**Table of longitudinal speed of sound and shear modulus for crystals of space group P2_1/c**

Each row of the table is one of 10 crystals of space group P2_1/c. The columns give longitudinal speed of sound and shear modulus, calculated with SevenNet-0 and the program SevenNet.

| crystal | longitudinal speed of sound (km/s) | shear modulus (GPa) |
|---|---|---|
| MgPdTe4 | 2.8 | 8 |
| CaMgTe4 | 2.9 | 6 |
| MgCoTe4 | 3.5 | 18 |
| BiSbO4 | 4.1 | 32 |
| SrLa2SnO6 | 4.8 | 40 |
| SrMgO4 | 5.1 | 23 |
| LuScAl2S6 | 5.3 | 30 |
| Sr2HfNbO6 | 5.9 | 57 |
| TaNbO4 | 6.3 | 67 |
| Mg3N2O8 | 6.9 | 39 |

Compare any two crystals in the table. In most cases, the one with the higher shear modulus also has the higher longitudinal speed of sound. An example against the trend is BiSbO4 compared with SrMgO4. With 32 GPa against 23 GPa, BiSbO4 has the higher shear modulus. Its longitudinal speed of sound, however, is lower: 4.1 km/s against 5.1 km/s. The longitudinal speed of sound ranges from 2.8 km/s for MgPdTe4 to 6.9 km/s for Mg3N2O8. So Mg3N2O8 has the highest value, and MgPdTe4 has the lowest.

We should keep one limit in mind. The calculations say nothing about whether each crystal can be made. Some are purely theoretical.